Density, band gap and volume per atom of crystals of three elements

The table below lists the density, band gap and volume per atom of 7 crystals of three elements, and every value in it was calculated with optB88-vdW in SIESTA 5.4.2.

| crystal | structure | density (g/cm³) | band gap (eV) | volume per atom (Å³) |
|---|---|---|---|---|
| Ga4As3P | Amm2 | 4.736 | 0.24 | 23.4 |
| Ga4AsP3 | Amm2 | 4.219 | 0.97 | 22.0 |
| BaLiAs | P-6m2 | 4.451 | 0.76 | 27.3 |
| ZrPtSi | Pnma | 10.377 | 0.00 | 16.8 |
| Ni2GeP | P-6m2 | 6.805 | 0.00 | 13.5 |
| CrPS4 | C2/m | 2.848 | 0.51 | 20.5 |
| ZnPb2Se3 | I4/mmm | 7.320 | 0.00 | 27.1 |

The band gap and the density generally move in opposite directions here: where the band gap is larger, the density is usually lower. We should not expect the rule to hold for every pair. For Ga4AsP3 and CrPS4, the band gap values are 0.97 eV and 0.51 eV, so Ga4AsP3 has the larger one, but the density values are 4.219 g/cm³ and 2.848 g/cm³, and the density of Ga4AsP3 is higher. If we separate the crystals that contain arsenic from the others, we find a mean band gap of 0.66 eV for these 3 and 0.13 eV for the remaining ones.